Table of band gaps for crystals that contain oxygen

Calculations with TASK in VASP yield the band gaps of the 7 crystals that contain oxygen in the table. The geometries come from an earlier relaxation with r2SCAN+rVV10. The mean atomic mass comes from the formula, not from the calculations.

| crystal | structure | mean atomic mass (u) | band gap (eV) |
|---|---|---|---|
| CuCNO | Cm | 26 | 3.1 |
| CdO | rock salt | 64 | 0.8 |
| PbO | P6_3mc | 112 | 2.8 |
| MoO3 | P2_1/m | 36 | 2.7 |
| AgCNO | Cm | 37 | 3.6 |
| PbO | P4/nmm | 112 | 2.5 |
| PbO | Pbcm | 112 | 3.4 |

In the table, the largest band gap belongs to AgCNO (3.6 eV) and the smallest band gap to CdO (0.8 eV). Across these crystals, the band gap gives no clear indication of the mean atomic mass.